# Bulk modulus, shear modulus, mean nearest-neighbour distance and maximum zone-centre phonon frequency without LO shift for a set of crystals of three elements

For 7 crystals of three elements, the table gives the bulk modulus, shear modulus, mean nearest-neighbour distance and maximum zone-centre phonon frequency without LO shift as obtained from PET-OMAD-S calculations carried out with UPET.

| crystal | bulk modulus (GPa) | shear modulus (GPa) | mean nearest-neighbour distance (Å) | max. phonon at Γ, no LO shift (cm⁻¹) |
|---|---|---|---|---|
| BaMg2Sb2 (P-3m1) | 37.1 | 24 | 3.00 | 230.2 |
| MgCdS2 (R3m) | 57.9 | 17 | 2.46 | 331.2 |
| HgSiN2 (R3m) | 158.6 | 57 | 1.85 | 1046.3 |
| ScInCu2 (Heusler) | 101.2 | 46 | 2.74 | 233.8 |
| Si5Ge6Sn (P-4m2) | 70.3 | 38 | 2.42 | 393.1 |
| Ti3WSi4 (Pmm2) | 158.0 | 74 | 2.61 | 444.2 |
| Al2AgPd (Heusler) | 127.6 | 28 | 2.68 | 248.7 |

Of the crystals listed, BaMg2Sb2 has the largest mean nearest-neighbour distance, 3.00 Å, and HgSiN2 the smallest, 1.85 Å. As a rule, though not always, a crystal with a larger mean nearest-neighbour distance has a lower maximum zone-centre phonon frequency without LO shift. Ti3WSi4 and MgCdS2 go against this trend. Ti3WSi4 has the larger mean nearest-neighbour distance of the two (2.61 Å against 2.46 Å), yet its maximum zone-centre phonon frequency without LO shift, 444.2 cm⁻¹, is higher than that of MgCdS2, 331.2 cm⁻¹.